**Mean nearest-neighbour distance, formation energy and density of crystals that contain thallium**

This table gives mean nearest-neighbour distance, formation energy and density for 12 crystals that contain thallium. They were computed in GPAW 26.7.0 at the PBE level. The mean atomic mass is not a calculated result but follows from the formula.

<table>
<tr><th>crystal</th><th>mean nearest-neighbour distance (Å)</th><th>formation energy (eV/atom)</th><th>mean atomic mass (u)</th><th>density (g/cm³)</th></tr>
<tr><td>NaIn2TlC2 (P-6m2)</td><td>2.5407</td><td>0.8070</td><td>80.2</td><td>6.4</td></tr>
<tr><td>NbTlC2 (P6_3mc)</td><td>2.0853</td><td>0.8019</td><td>80.3</td><td>8.1</td></tr>
<tr><td>LiTlRu2 (I4/mmm)</td><td>2.6939</td><td>0.4318</td><td>103.4</td><td>10.8</td></tr>
<tr><td>InTlAsI (Fmmm)</td><td>2.9825</td><td>−0.1977</td><td>130.3</td><td>6.5</td></tr>
<tr><td>Tl5AgSe3 (P-62m)</td><td>2.9578</td><td>−0.2075</td><td>151.9</td><td>7.8</td></tr>
<tr><td>CaTl3 (Cu3Au type)</td><td>3.4493</td><td>−0.2396</td><td>163.3</td><td>9.3</td></tr>
<tr><td>YTl3 (Cu3Au type)</td><td>3.3685</td><td>−0.2569</td><td>175.5</td><td>10.8</td></tr>
<tr><td>Tl2HCl (P4/mbm)</td><td>2.7566</td><td>−0.2600</td><td>111.3</td><td>7.2</td></tr>
<tr><td>TlCuPb2O5 (P4/mmm)</td><td>2.1853</td><td>−0.6712</td><td>84.7</td><td>9.8</td></tr>
<tr><td>MnTl2CoBr6 (P-3m1)</td><td>2.7828</td><td>−0.7245</td><td>100.2</td><td>5.4</td></tr>
<tr><td>Tl3IrF6 (Fm-3m)</td><td>2.3370</td><td>−1.5944</td><td>91.9</td><td>7.6</td></tr>
<tr><td>Al2Tl2SO3 (R-3m)</td><td>2.2203</td><td>−1.7230</td><td>67.8</td><td>5.6</td></tr>
</table>

The mean nearest-neighbour distance and the mean atomic mass tend to rise together: a larger mean nearest-neighbour distance usually goes with a higher mean atomic mass. Compare NaIn2TlC2 and TlCuPb2O5: the mean nearest-neighbour distance is 2.5407 Å for NaIn2TlC2 and 2.1853 Å for TlCuPb2O5, while the mean atomic mass is 80.2 u and 84.7 u. So the crystal with the larger mean nearest-neighbour distance here has the lower mean atomic mass. The largest mean nearest-neighbour distance in the table belongs to CaTl3, at 3.4493 Å, and the smallest to NbTlC2, at 2.0853 Å. The calculated densities are usually slightly low, since PBE usually gives volumes slightly larger than measured.